Band gaps across a set of crystals that contain gallium

In the following table, 12 crystals that contain gallium are compared by their band gaps. These values come from calculations with PBE in Quantum ESPRESSO 7.5. Before these calculations, the crystal structures were relaxed with PBEsol, which is another method. The mean atomic mass in the table is not a result of the calculations. It follows directly from the formula of each crystal. It is common for PBE to give band gaps that are smaller than those found in measurements.

```
crystal,mean atomic mass (u),band gap (eV)
GaInSbAs (Cm),95.3,0.000
GaInSb2 (P3m1),107.0,0.000
Nb3Ga (Pm-3n),87.1,0.000
GaSbAs2 (P-4m2),85.3,0.000
GaIn3N4 (P2/m),58.8,0.000
GaInN2 (Pmn2_1),53.1,0.509
GaInN2 (Pm),53.1,0.517
YGa4N5 (R-3m),43.8,0.716
Sc2Al2GaSb5 (Imm2),82.2,0.764
Y2GaBN4 (P3m1),39.3,0.799
GaAuO3 (C2/c),62.9,1.331
YGa2InO6 (R3),43.9,2.613
```

On the whole, the mean atomic mass tends to be lower where the band gap is larger. Sc2Al2GaSb5 and GaInN2 (Pmn2_1) go against this tendency. Sc2Al2GaSb5 has the larger band gap of the two (0.764 eV against 0.509 eV), but its mean atomic mass (82.2 u) is higher than that of GaInN2 (Pmn2_1) (53.1 u). Taking only the 3 crystals that contain yttrium, the mean band gap comes out as 1.376 eV, compared with 0.347 eV for the remaining ones.